Table of mean nearest-neighbour distances for crystals of two elements

The following mean nearest-neighbour distances of 7 crystals of two elements were calculated with the chgnet package at the CHGNet 0.3.0+D3(BJ) level. Mean atomic masses are taken from the formulas, not from the calculations.

```
crystal    structure  mean nearest-neighbour distance (Å)  mean atomic mass (u)
TiO2           Fd-3m                               1.8156                  26.6
AlSb     zinc blende                               2.6542                  74.4
Ge3N4         P6_3/m                               1.8395                  39.1
GeBr4         P2_1/c                               2.3026                  78.4
BeCl2           Ibam                               2.0175                  26.6
MoS2             R3m                               2.4030                  53.4
ZnS           P6_3mc                               2.3327                  48.7
```

Among these crystals, the largest mean nearest-neighbour distance belongs to AlSb and the smallest mean nearest-neighbour distance to TiO2. A higher mean atomic mass generally goes with a larger mean nearest-neighbour distance across these crystals. Compare GeBr4 with MoS2: the mean atomic mass is 78.4 u against 53.4 u, while the mean nearest-neighbour distance is 2.3026 Å against 2.4030 Å, so the mean nearest-neighbour distance of GeBr4 is smaller despite its higher mean atomic mass.